**Maximum atomic spin moment and maximum gap near the Fermi level of point defects in crystals that contain zirconium, as calculated**

What you see in the table are the maximum atomic spin moment and maximum gap near the Fermi level of 7 point defects in crystals that contain zirconium, calculated with PBE using SIESTA 5.4.2. The crystal structures were relaxed beforehand with r2SCAN, and these calculations start from those structures.

```
crystal    crystal structure                                      defect  max. spin moment of an atom (μB)  max. gap near the Fermi level (eV)
Ba3Zr2O7              I4/mmm                Zr vacancy, cell of 23 atoms                              0.77                               2.559
ZrO2                P4_2/nmc                  Nb-doped, cell of 24 atoms                              0.75                               3.301
ZrSn3S8                 R-3m                   P-doped, cell of 24 atoms                              0.48                               0.380
Zr2HfTiO8              I-42m                  Cl-doped, cell of 24 atoms                              0.78                               3.200
ZrHf3O8                 Amm2                   Y-doped, cell of 24 atoms                              0.41                               3.644
ZrHfGe2O8                I-4  Ge vacancy (site 2 of 2), cell of 23 atoms                              0.72                               3.065
ZrTi3O8                   Pm           Ti interstitial, cell of 25 atoms                              1.12                               2.760
```

The maximum atomic spin moment spans from 0.41 μB for Y-doped ZrHf3O8 up to 1.12 μB for the Ti interstitial in ZrTi3O8. The maximum atomic spin moment and the maximum gap near the Fermi level seem unrelated for these crystals, at least in any way the table makes clear.